Each row is one of 11 crystals that contain nickel. The degree of spin polarisation near the Fermi level, density of states near the Fermi level, formation energy and maximum atomic spin moment come from calculations with PBEsol. The program was the unnamed code.

```json
[
  {"crystal": "Co3Ni3Ru2 (P-4m2)", "degree of spin polarisation (%)": 6.82, "DOS within 0.2 eV of the Fermi level (states/eV per atom)": 1.6, "formation energy (eV/atom)": 0.15, "max. spin moment of an atom (μB)": 1.24},
  {"crystal": "MnFeNi6 (Fm-3m)", "degree of spin polarisation (%)": 29.61, "DOS within 0.2 eV of the Fermi level (states/eV per atom)": 0.8, "formation energy (eV/atom)": -0.09, "max. spin moment of an atom (μB)": 3.07},
  {"crystal": "Ni2Pt (Immm)", "degree of spin polarisation (%)": 68.03, "DOS within 0.2 eV of the Fermi level (states/eV per atom)": 1.5, "formation energy (eV/atom)": -0.06, "max. spin moment of an atom (μB)": 0.71},
  {"crystal": "CrNi3 (I4/mmm)", "degree of spin polarisation (%)": 35.21, "DOS within 0.2 eV of the Fermi level (states/eV per atom)": 0.9, "formation energy (eV/atom)": -0.02, "max. spin moment of an atom (μB)": 1.13},
  {"crystal": "V3Ni4Si (Pm)", "degree of spin polarisation (%)": 6.49, "DOS within 0.2 eV of the Fermi level (states/eV per atom)": 1.1, "formation energy (eV/atom)": -0.26, "max. spin moment of an atom (μB)": 0.47},
  {"crystal": "MnFe2Ni5 (C222)", "degree of spin polarisation (%)": 34.87, "DOS within 0.2 eV of the Fermi level (states/eV per atom)": 1.0, "formation energy (eV/atom)": -0.01, "max. spin moment of an atom (μB)": 2.80},
  {"crystal": "FeCo2NiB2 (Cm)", "degree of spin polarisation (%)": 45.56, "DOS within 0.2 eV of the Fermi level (states/eV per atom)": 1.0, "formation energy (eV/atom)": -0.30, "max. spin moment of an atom (μB)": 1.81},
  {"crystal": "Mn3AlNi4 (Im-3m)", "degree of spin polarisation (%)": 43.54, "DOS within 0.2 eV of the Fermi level (states/eV per atom)": 0.8, "formation energy (eV/atom)": -0.13, "max. spin moment of an atom (μB)": 3.31},
  {"crystal": "Co3Ni2Ru (P3m1)", "degree of spin polarisation (%)": 49.22, "DOS within 0.2 eV of the Fermi level (states/eV per atom)": 1.1, "formation energy (eV/atom)": 0.09, "max. spin moment of an atom (μB)": 1.73},
  {"crystal": "Fe5CoNi2 (Cmm2)", "degree of spin polarisation (%)": 16.64, "DOS within 0.2 eV of the Fermi level (states/eV per atom)": 1.0, "formation energy (eV/atom)": 0.03, "max. spin moment of an atom (μB)": 2.54},
  {"crystal": "Co2Ni2Pt (R3m)", "degree of spin polarisation (%)": 72.02, "DOS within 0.2 eV of the Fermi level (states/eV per atom)": 1.2, "formation energy (eV/atom)": 0.05, "max. spin moment of an atom (μB)": 1.78}
]
```

The largest maximum atomic spin moment belongs to Mn3AlNi4, with 3.31 μB. The smallest maximum atomic spin moment belongs to V3Ni4Si, with 0.47 μB. Here maximum atomic spin moment and density of states near the Fermi level mostly move in opposite directions. A larger maximum atomic spin moment usually comes with a lower density of states near the Fermi level. Compare Co3Ni3Ru2 and V3Ni4Si. Co3Ni3Ru2 has the larger maximum atomic spin moment, 1.24 μB against 0.47 μB. But its density of states near the Fermi level, 1.6 states/eV per atom, is higher than the 1.1 states/eV per atom of V3Ni4Si. 3 crystals in the table contain manganese. Their mean maximum atomic spin moment is 3.06 μB. The rest average 1.43 μB.